### Calculated volume per atom and density for crystals of space group I4/mmm

The table lists volume per atom and density for 10 crystals of space group I4/mmm, calculated at the PBE level with the unnamed plane-wave code. The mean atomic mass needs no calculation of the crystal and is derived from the formula alone.

```
crystal	volume per atom (Å³)	density (g/cm³)	mean atomic mass (u)
AlC2	9.50	2.97	17.00
Si4F	18.60	2.35	26.27
TiTl2H4	14.23	7.68	65.81
MgZn4Te	23.68	4.83	68.90
CdGe3	20.58	6.66	82.57
BaRu3	17.84	10.25	110.13
LaZn2Re2	18.54	11.51	128.42
Pt2H	11.80	18.35	130.39
TlI2	46.89	5.41	152.73
Pt2I	19.20	14.91	172.35
```

The densities span 2.35 g/cm³ (Si4F) to 18.35 g/cm³ (Pt2H). A higher density generally goes with a higher mean atomic mass across these crystals. The tendency does not hold for BaRu3 and TlI2. With a higher density (10.25 g/cm³ against 5.41 g/cm³), BaRu3 still has a lower mean atomic mass (110.13 u against 152.73 u). Despite heavier atoms, TlI2 has the lower density. The reason is the volume per atom: 46.89 Å³ for TlI2 against 17.84 Å³ for BaRu3. Density is the mean atomic mass divided by that volume.